For 12 crystals of space group I4mm, the net spin moment per atom and density of states near the Fermi level were calculated with PBEsol using VASP, and the results are given below.

| crystal | net moment per atom (μB) | DOS within 0.2 eV of the Fermi level (states/eV per atom) |
|---|---|---|
| PrBC | 0.55 | 2.5 |
| Fe2Co2Ni | 1.83 | 1.3 |
| NdIrGe3 | 0.66 | 1.2 |
| Ti3W4 | 0.02 | 1.1 |
| BaFe2BiP | 0.06 | 0.8 |
| TiNbCu3 | 0.04 | 0.6 |
| Al3FeCo2Ni2 | 0.62 | 0.6 |
| Hf2VCN2 | 0.08 | 0.5 |
| HfCrRuN3 | 0.40 | 0.4 |
| GdAl3Cu | 1.40 | 0.3 |
| CaGdCuO4 | 1.00 | 0.3 |
| LaScNiO4 | 0.06 | 0.3 |

Within this table, the density of states near the Fermi level does not follow the net spin moment per atom in any clear way.